**Table of mean nearest-neighbour distance and work function for films with (100) faces**

Here we list mean nearest-neighbour distance and work function for 9 films with (100) faces. The calculations used PBEsol and were run in VASP.

```
crystal        crystal structure                    film  mean nearest-neighbour distance (Å)  work function (eV)
In2Hg(100)                     –  9 Å, Hg at the surface                                 3.14               4.059
OsSb2(100)                  Pnnm                   8.9 Å                                 2.57               4.606
ZrNiSi2(100)              Pmn2_1                   5.8 Å                                 2.43               4.186
CeFeSi(100)               P4/nmm                  10.0 Å                                 2.42               3.243
CoPdSi2(100)                P2_1                   9.2 Å                                 2.35               4.683
HfNi2Si2(100)             I4/mmm                   3.7 Å                                 2.31               4.476
NiSi(100)                   Pmmn                   7.4 Å                                 2.30               4.958
Ni2SiGe(100)              Pmn2_1                   5.0 Å                                 2.27               4.619
Sn4SO7(100)                    –  11 Å, S at the surface                                 2.10               5.697
```

The largest work function belongs to Sn4SO7(100) (5.697 eV). The smallest work function belongs to CeFeSi(100) (3.243 eV). Sorting by mean nearest-neighbour distance roughly reverses the order by work function. Crystals with a larger mean nearest-neighbour distance mostly have a smaller work function. OsSb2(100) is an exception. Its mean nearest-neighbour distance is larger than that of CeFeSi(100) (2.57 Å against 2.42 Å). Yet its work function is larger: 4.606 eV against 3.243 eV.